The following elastic constant C44 and lattice parameter a of 8 crystals of space group R3 that contain oxygen were calculated with SevenNet 0.13.0 at the SevenNet-l3i5 level.

```
crystal,C44 (GPa),a (Å)
TaNbAg2O6,17,5.596
ZnCdGeSnO6,21,5.322
LiHf2BiO6,49,5.640
YScAlBiO6,58,5.590
Lu2GaInO6,63,5.463
Lu3GaO6,65,5.499
AlFe3O6,85,5.049
Mg2GeSnO6,89,5.188
```

Among these crystals, the largest lattice parameter a belongs to LiHf2BiO6 and the smallest lattice parameter a to AlFe3O6. Where the elastic constant C44 is higher, the lattice parameter a is mostly smaller. YScAlBiO6 and ZnCdGeSnO6 go against this tendency: YScAlBiO6 has the higher elastic constant C44 (58 GPa against 21 GPa), yet its lattice parameter a is larger (5.590 Å against 5.322 Å).